The maximum shift of a host atom and defect formation energy given here for 8 magnesium vacancies are computed values. They come from MACE-MPA-0 calculations carried out with MACE 0.3.16.

<table>
<tr><th>crystal</th><th>crystal structure</th><th>defect</th><th>max. shift of a host atom (Å)</th><th>defect formation energy (eV)</th></tr>
<tr><td>MgZnO2</td><td>I-42d</td><td>Mg vacancy, +0.75% biaxial strain in the (001) plane, cell of 31 atoms</td><td>0.17</td><td>6.99</td></tr>
<tr><td>Mg3Zn5O8</td><td>Pm</td><td>Mg vacancy (site 3 of 3), cell of 31 atoms</td><td>0.44</td><td>6.73</td></tr>
<tr><td>MgZn2O3</td><td>Cm</td><td>Mg vacancy (site 1 of 2), cell of 35 atoms</td><td>0.34</td><td>6.55</td></tr>
<tr><td>Mg3ZnO4</td><td>Pm-3m</td><td>Mg vacancy, cell of 31 atoms</td><td>0.12</td><td>6.10</td></tr>
<tr><td>MgRh2O4</td><td>spinel</td><td>Mg vacancy, cell of 27 atoms</td><td>0.13</td><td>4.55</td></tr>
<tr><td>Mg3H2Cl4</td><td>I4/mmm</td><td>Mg vacancy (6-fold site), cell of 35 atoms</td><td>0.14</td><td>3.43</td></tr>
<tr><td>Mg3Sb2</td><td>P-3m1</td><td>Mg vacancy (6-fold site), cell of 29 atoms</td><td>0.12</td><td>0.74</td></tr>
<tr><td>MgAu</td><td>CsCl type</td><td>Mg vacancy, cell of 31 atoms</td><td>0.05</td><td>0.51</td></tr>
</table>

The defect formation energy of the Mg vacancy in MgZnO2 is the highest in this set, at 6.99 eV. At the other end, the Mg vacancy in MgAu has a defect formation energy of 0.51 eV. There is a tendency for defect formation energy and maximum shift of a host atom to move in the same direction. Crystals with a higher defect formation energy mostly show a larger maximum shift of a host atom. An example against the trend is the Mg vacancy in Mg3ZnO4. Its defect formation energy of 6.10 eV exceeds the 3.43 eV of the Mg vacancy in Mg3H2Cl4. Its maximum shift of a host atom of 0.12 Å is nonetheless smaller than that of the Mg vacancy in Mg3H2Cl4, which is 0.14 Å. Splitting the table helps here. The 5 crystals that contain oxygen average 6.18 eV in defect formation energy, and the rest average 1.56 eV.

The defects considered here carry no charge. Atoms removed or added are exchanged with the pure elements.